For 8 crystals of three elements, the mean nearest-neighbour distance, static permittivity and electronic permittivity were calculated with r2SCAN using the unnamed code, and the results are collected in the table below.

```
crystal,structure,mean nearest-neighbour distance (Å),static relative permittivity,electronic relative permittivity
TiSi2O6,C2,1.639,5,2.77
SnSiO4,I-4,1.675,5,2.47
Na3VO4,I-42m,1.933,5,2.56
BaCu2O2,I4_1/amd,1.986,15,5.54
ThZr2O6,P-31m,2.130,25,4.34
MgBe2As2,P-3m1,2.389,18,9.39
CaSiP2,I-42d,2.401,20,8.64
YClO,P4/nmm,2.518,16,3.98
```

Taken as a whole, the table suggests that a larger mean nearest-neighbour distance usually accompanies a higher static permittivity. One departure from the trend involves ThZr2O6 and YClO. The static permittivity is 25 for ThZr2O6 and 16 for YClO, whereas the mean nearest-neighbour distance is 2.130 Å and 2.518 Å respectively, so the mean nearest-neighbour distance of ThZr2O6 is smaller despite its higher static permittivity.